# Notes on films with (100) faces that contain oxygen: band gap, electron affinity and ionisation energy

We consider 12 films with (100) faces that contain oxygen. Their band gap, electron affinity and ionisation energy were computed in CP2K at the PBE level and are listed below. Before these calculations, all structures were relaxed with PBEsol.

| crystal | crystal structure | film | band gap (eV) | electron affinity (eV) | ionisation energy (eV) |
|---|---|---|---|---|---|
| Zr2SO3(100) | – | 10 Å, S at the surface | 1.370 | 5.259 | 6.63 |
| HfCdAs2O8(100) | I-4m2 | 3.4 Å | 1.998 | 4.902 | 6.90 |
| LaNbSi2O8(100) | I-4m2 | 6.9 Å | 2.519 | 4.774 | 7.29 |
| Mg3Zn2HgO6(100) | C2 | 9.8 Å | 1.321 | 4.622 | 5.94 |
| HfTiO4(100) | P-42_1m | 9.4 Å | 2.940 | 4.606 | 7.55 |
| AlPO4(100) | I-4 | 7.6 Å | 3.786 | 4.596 | 8.38 |
| TiSiO4(100) | Pmn2_1 | 8.4 Å | 2.204 | 4.108 | 6.31 |
| ZrTiO4(100) | C2/m | 10.1 Å | 1.939 | 3.991 | 5.93 |
| CaLi2GeO4(100) | I-42m | 7.7 Å | 3.440 | 3.559 | 7.00 |
| ScNbO4(100) | Pmn2_1 | 5.1 Å | 3.212 | 3.402 | 6.61 |
| Li2ScInO4(100) | I-4m2 | 4.2 Å | 2.492 | 2.909 | 5.40 |
| RbTlO(100) | P4/nmm | 10.2 Å | 0.639 | 2.707 | 3.35 |

A trend is visible. Crystals with a higher ionisation energy mostly show a larger band gap. Not every pair follows this. Zr2SO3(100) has an ionisation energy of 6.63 eV, and Li2ScInO4(100) one of 5.40 eV. The band gap of Zr2SO3(100) is smaller, however, at 1.370 eV compared with 2.492 eV. HfCdAs2O8(100) and ScNbO4(100) also run against the tendency. With 6.90 eV, the ionisation energy of HfCdAs2O8(100) is higher than the 6.61 eV of ScNbO4(100). The band gap of HfCdAs2O8(100), at 1.998 eV, is smaller than that of ScNbO4(100), at 3.212 eV.